For 10 crystals of space group I4/mmm, the table gives the transverse speed of sound, Young's modulus and bulk modulus as obtained from PBE calculations carried out with GPAW 26.7.0. No calculation enters the mean atomic mass. It follows from the formula of each crystal.

```
crystal      transverse speed of sound (km/s)  Young's modulus (GPa)  mean atomic mass (u)  bulk modulus (GPa)
Zr3TiH8                                  2.03                     61                    27                 132
Ga3SbS4                                  2.19                     60                    57                  60
Na2Li4CdCl8                              2.23                     31                    31                  24
K5Ca2P3                                  2.70                     35                    37                  22
TaMo2                                    2.96                    286                   124                 240
NbMo2                                    3.21                    259                    95                 230
HfAl3                                    3.67                    198                    65                 107
Fe                                       3.74                    295                    56                 191
TaSi2                                    3.99                    335                    79                 180
VAl3                                     5.17                    233                    33                 121
```

The Young's modulus and the bulk modulus go roughly hand in hand: a higher Young's modulus usually comes with a higher bulk modulus. TaSi2 and TaMo2 show that the rule can fail. The Young's modulus is higher for TaSi2 (335 GPa) than for TaMo2 (286 GPa), whereas the bulk modulus is lower for TaSi2 (180 GPa) than for TaMo2 (240 GPa). The highest bulk modulus in the table belongs to TaMo2 (240 GPa), the lowest to K5Ca2P3 (22 GPa).